## Data set: densities of states near the Fermi level of crystals that contain silicon

For 10 crystals that contain silicon, we report the densities of states near the Fermi level as obtained from calculations with SCAN, run in VASP. Structural relaxation was done in a separate, earlier step with PBE, and the values here were computed on the resulting structures. The mean atomic mass is included for reference and comes from the formula, not from the calculations. The calculations say nothing about whether each of these crystals can be made, and a number of them exist only on paper.

| crystal | structure | mean atomic mass (u) | DOS within 0.2 eV of the Fermi level (states/eV per atom) |
|---|---|---|---|
| Si3Ge2PbC2 | P3m1 | 58 | 0.2 |
| Si3Ge2Sn | P3m1 | 58 | 0.0 |
| PdSi | Pnma | 67 | 0.3 |
| CoPd2Si6 | I4/mmm | 49 | 0.2 |
| SiSn2Pb7 | R3m | 172 | 0.3 |
| ZnCdSi | P-6m2 | 69 | 0.4 |
| HfTiSi2 | Pmmm | 71 | 0.5 |
| Cr3Si | Pm-3n | 46 | 0.7 |
| PdPtRu2Si2 | P-6m2 | 93 | 0.5 |
| LaCo2SiGe | I4mm | 71 | 0.6 |

Among the crystals listed, the highest density of states near the Fermi level belongs to Cr3Si (0.7 states/eV per atom) and the lowest density of states near the Fermi level to Si3Ge2Sn (0.0 states/eV per atom). The mean atomic masses do not follow the densities of states near the Fermi level in any clear way across this set.